# Data brief: net spin moment per atom, volume per atom and density of states near the Fermi level of crystals that contain aluminium

This brief covers 9 crystals that contain aluminium. For each, it gives net spin moment per atom, volume per atom and density of states near the Fermi level. The values come from PBEsol calculations run in VASP.

```
crystal      structure  net moment per atom (μB)  volume per atom (Å³)  DOS within 0.2 eV of the Fermi level (states/eV per atom)
Y2TiAlO6        P4/mmm                      0.05                10.668                                                       0.36
Al3Co4Ge          Pmmm                      0.17                11.363                                                       0.52
AlFe3       Cu3Au type                      1.68                11.652                                                       0.61
Al2FeCo4Mo        R-3m                      0.96                11.774                                                       0.57
Al2CoNi           P4mm                      0.16                12.169                                                       0.70
AlFeNiRh          Pmmm                      0.93                12.300                                                       0.95
AlRu3            Fm-3m                      0.31                13.598                                                       0.96
Er3AlN           Pm-3m                      1.59                21.029                                                       2.51
CeAlGe          I4_1md                      0.30                21.464                                                       2.10
```

For density of states near the Fermi level, Er3AlN leads with 2.51 states/eV per atom. Y2TiAlO6 comes last with 0.36 states/eV per atom. The density of states near the Fermi level and the volume per atom tend to rise together. Crystals with a higher density of states near the Fermi level mostly have a larger volume per atom.

The trend fails for AlFe3 and Al2FeCo4Mo. By density of states near the Fermi level, AlFe3 is ahead: 0.61 states/eV per atom against 0.57 states/eV per atom. By volume per atom, the result is smaller for AlFe3: 11.652 Å³ against 11.774 Å³. Mean density of states near the Fermi level: 0.60 states/eV per atom for the 3 crystals that contain cobalt, 1.25 states/eV per atom for all others.